This table holds calculated minimum direct gap, electron affinity and ionisation energy for 11 films that contain magnesium. The method was LAK, and the program was VASP 6.6.1. Structures come from an earlier relaxation with PBE.

| crystal | crystal structure | film | minimum direct gap (eV) | electron affinity (eV) | ionisation energy (eV) |
|---|---|---|---|---|---|
| Mg2ZnCdO4(11-20) | R3m | 7.8 Å | 1.722 | 4.434 | 6.115 |
| MgSn2O3(010) | P2_1/m | 6.0 Å | 1.975 | 2.976 | 4.763 |
| Mg2TiSnO6(0001) | – | 9 Å, Sn at the surface | 2.541 | 3.424 | 5.965 |
| MgTiO3(0001) | – | 9 Å, Ti at the surface | 2.834 | 1.915 | 4.638 |
| MgZnSe2(11-20) | R3m | 8.3 Å | 2.979 | 3.397 | 6.376 |
| MgHf2O5(010) | Cmcm | 10.3 Å | 3.862 | 3.692 | 7.552 |
| Mg2SO(110) | P4/mmm | 19.4 Å | 3.869 | 1.986 | 5.856 |
| Mg2TiSiO6(0001) | – | 9 Å, Si at the surface | 4.014 | 3.664 | 7.678 |
| Mg2TiGeO6(0001) | – | 9 Å, Ge at the surface | 4.048 | 3.688 | 7.634 |
| MgSiO3(100) | C2/m | 18.8 Å | 5.420 | 2.870 | 8.131 |
| CaMgF4(010) | Cmmm | 14.3 Å | 6.313 | 2.547 | 8.789 |

The ionisation energy is highest for CaMgF4(010) and lowest for MgTiO3(0001). The two values are 8.789 eV and 4.638 eV. In most cases, where the minimum direct gap is larger, the ionisation energy is higher. MgTiO3(0001) goes against this. Its minimum direct gap is larger than that of Mg2ZnCdO4(11-20) (2.834 eV against 1.722 eV). Yet its ionisation energy is lower (4.638 eV against 6.115 eV). Minimum direct gap: 3.862 eV for MgHf2O5(010), 3.869 eV for Mg2SO(110). Ionisation energy: 7.552 eV and 5.856 eV. Close in the first, clearly apart in the second.